**Young's modulus and elastic constant C11 for crystals that contain fluorine**

Below are 9 crystals that contain fluorine with their Young's modulus and elastic constant C11. All values are calculated: PBE, run in GPAW 26.7.0.

```
crystal           structure  Young's modulus (GPa)  C11 (GPa)
CsRbSiF6              F-43m                     16       24.5
Cs2SiF6               Fm-3m                     17       24.4
K2SiF6                Fm-3m                     22       31.3
CsNaF2                 R-3m                     27       38.0
Cs2ScInF6             Fm-3m                     28       50.1
CsRbF2                 R-3m                     29       37.1
CsHgF3     cubic perovskite                     45       80.4
KCdF3      cubic perovskite                     55      104.5
CaPbF4                 R-3m                     68       98.7
```

KCdF3 has the highest elastic constant C11 in the table, 104.5 GPa. Cs2SiF6 has the lowest, 24.4 GPa. Where the Young's modulus is higher, the elastic constant C11 is mostly higher as well. Compare Cs2SiF6 and CsRbSiF6. The Young's modulus of Cs2SiF6 is higher (17 GPa against 16 GPa), but its elastic constant C11, 24.4 GPa, is lower than that of CsRbSiF6, 24.5 GPa. Crystals that contain silicon (3 of them) show a mean elastic constant C11 of 26.7 GPa. The others show 68.1 GPa.